Below are 18 crystals of space group I-4m2 with their maximum zone-centre phonon frequency without LO shift, minimum optical phonon frequency, formation energy and mean nearest-neighbour distance. Each value was computed in SevenNet at the SevenNet-0 level.

| crystal | max. phonon at Γ, no LO shift (cm⁻¹) | min. optical phonon at Γ (cm⁻¹) | formation energy (eV/atom) | mean nearest-neighbour distance (Å) |
|---|---|---|---|---|
| SiGeO4 | 864 | 238 | -2.065 | 1.8111 |
| HfTiCN | 651 | 133 | -1.401 | 2.1877 |
| ErMnCoSi2 | 361 | 121 | -0.741 | 2.4531 |
| TiNbAl2 | 316 | 118 | -0.346 | 2.7442 |
| LaGdP2O8 | 1010 | 111 | -3.046 | 1.7046 |
| YTaSiGeO8 | 872 | 106 | -2.653 | 1.7875 |
| HfNiRuSi2 | 499 | 99 | -0.774 | 2.4476 |
| HfMoCN | 645 | 69 | -0.784 | 2.1537 |
| GaIn2P3 | 324 | 66 | -0.267 | 2.4918 |
| Al3Sb2P | 357 | 58 | -0.284 | 2.5436 |
| InAgAu2 | 116 | 48 | -0.138 | 2.9656 |
| In5As2P3 | 301 | 42 | -0.218 | 2.5978 |
| Sc2TeSe2 | 269 | 41 | -1.360 | 2.6743 |
| ZrSi4Ge5 | 346 | 14 | 0.092 | 2.4359 |
| SrMnAuAs2 | 153 | -40 | -0.534 | 2.7802 |
| ZrSi2GeO8 | 1022 | -113 | -2.460 | 1.7124 |
| ErNbO4 | 677 | -152 | -3.061 | 2.0354 |
| LuAgSO | 377 | -223 | -1.526 | 2.4545 |

Of all entries, SiGeO4 shows the highest minimum optical phonon frequency, 238 cm⁻¹. At the other end is LuAgSO, with -223 cm⁻¹. The maximum zone-centre phonon frequency without LO shift and the minimum optical phonon frequency show no clear relation in this table. Maximum zone-centre phonon frequency without LO shift: 1010 cm⁻¹ for LaGdP2O8, 1022 cm⁻¹ for ZrSi2GeO8. Minimum optical phonon frequency: 111 cm⁻¹ and -113 cm⁻¹. Close in the first, clearly apart in the second. Negative entries in the table are imaginary frequencies. Such a mode shows that the structure is not stable as given.